Band gaps of crystals of two elements

The table below collects the band gaps for 10 crystals of two elements, computed with rSCAN in Quantum ESPRESSO. For the structures, we used ones already relaxed with PBEsol, a separate method from the one used here. Unlike the other columns, the mean atomic mass follows from the formula alone.

| crystal | band gap (eV) | mean atomic mass (u) |
|---|---|---|
| SiO2 (P3_121) | 6.344 | 20.03 |
| Si3N4 (I-43d) | 4.722 | 20.04 |
| AlF3 (R-3c) | 8.736 | 20.99 |
| TiO2 (C2/m) | 3.326 | 26.62 |
| VN (WC type) | 0.000 | 32.47 |
| Al3Cu (Cu3Au type) | 0.000 | 36.12 |
| Zn3P2 (P4_2/nmc) | 0.640 | 51.62 |
| La2O3 (P-3m1) | 4.264 | 65.16 |
| WSi2 (fluorite) | 0.000 | 80.00 |
| FePt (CsCl type) | 0.000 | 125.46 |

Most of the time, the crystal with the larger band gap is the one with the lower mean atomic mass. Take La2O3 and VN, though. The band gap of La2O3 is larger, 4.264 eV to 0.000 eV, but its mean atomic mass, at 65.16 u, is higher than the 32.47 u of VN.